**Point defects in crystals that contain phosphorus: calculated gap between filled and empty levels and maximum atomic spin moment**

For this exercise we took 10 point defects in crystals that contain phosphorus and calculated their gap between filled and empty levels and maximum atomic spin moment with PBE, using CP2K 2026.2. The results are in the table. Before these calculations, the crystal structures had been relaxed with r2SCAN.

```
crystal     crystal structure                                                     defect  gap between filled and empty levels (eV)  max. spin moment of an atom (μB)
Li3PS4                  I-42m                          P-on-S antisite, cell of 32 atoms                                     0.206                               0.8
Al5As2P3                  R3m                                 Ti-doped, cell of 30 atoms                                     0.000                               1.0
Na3P                 P6_3/mmc                                 Si-doped, cell of 24 atoms                                     0.000                               0.6
FeP2                     Pnnm                         P-on-Fe antisite, cell of 24 atoms                                     0.000                               0.5
LaYP2O8                 I-4m2                  P vacancy (site 1 of 2), cell of 35 atoms                                     0.779                               0.4
GaAlP2                    R3m  Al-on-P antisite (next to 3 Ga and 1 P), cell of 28 atoms                                     0.000                               0.0
Sr3P4                    Fdd2                                 Si-doped, cell of 28 atoms                                     0.069                               0.4
Cu2WP2Cl2                   –                          Ta-doped, sheet, cell of 28 atoms                                     0.243                               0.4
Al6Sb3AsP2               Pmm2                                 Ru-doped, cell of 48 atoms                                     0.143                               0.6
BaSnP2O8                 C2/m                                                     25% Si                                     0.000                               0.6
```

We looked for a trend between the gap between filled and empty levels and the maximum atomic spin moment and did not find one in this table. The maximum atomic spin moment was largest for Ti-doped Al5As2P3 at 1.0 μB and smallest for the Al-on-P antisite in GaAlP2 at 0.0 μB.